# Band gaps of crystals of space group R-3m

The values of band gaps shown here for 13 crystals of space group R-3m were obtained from calculations with mBJ, run in VASP. The geometries of the crystals come from an earlier relaxation with PBEsol. The mean atomic mass depends only on the formula of a crystal and is therefore not part of the calculated results.

```json
[
  {"crystal": "Mg3ZnO4", "band gap (eV)": 5.222, "mean atomic mass (u)": 25},
  {"crystal": "Zr3TiO8", "band gap (eV)": 3.215, "mean atomic mass (u)": 37},
  {"crystal": "LiAlO2", "band gap (eV)": 8.370, "mean atomic mass (u)": 16},
  {"crystal": "YSc2In2N5", "band gap (eV)": 2.242, "mean atomic mass (u)": 48},
  {"crystal": "Al3InN4", "band gap (eV)": 3.929, "mean atomic mass (u)": 31},
  {"crystal": "LiGaO2", "band gap (eV)": 6.121, "mean atomic mass (u)": 27},
  {"crystal": "Mg6ZnSe7", "band gap (eV)": 2.092, "mean atomic mass (u)": 55},
  {"crystal": "ZrSiO4", "band gap (eV)": 2.747, "mean atomic mass (u)": 31},
  {"crystal": "LiInSe2", "band gap (eV)": 1.646, "mean atomic mass (u)": 70},
  {"crystal": "Mg2Ga3InO8", "band gap (eV)": 4.846, "mean atomic mass (u)": 36},
  {"crystal": "KYO2", "band gap (eV)": 5.718, "mean atomic mass (u)": 40},
  {"crystal": "CdSnS2", "band gap (eV)": 0.901, "mean atomic mass (u)": 74},
  {"crystal": "GaCuO2", "band gap (eV)": 1.343, "mean atomic mass (u)": 41}
]
```

- Crystals with a higher mean atomic mass tend to have a smaller band gap, though not in every case.
- The comparison of KYO2 with ZrSiO4 runs against the tendency: the mean atomic mass of KYO2 is higher (40 u against 31 u), whereas its band gap is larger (5.718 eV against 2.747 eV).
- Likewise, Mg6ZnSe7 has the higher mean atomic mass when set against GaCuO2, at 55 u versus 41 u, while its band gap, at 2.092 eV, is larger than the 1.343 eV of GaCuO2.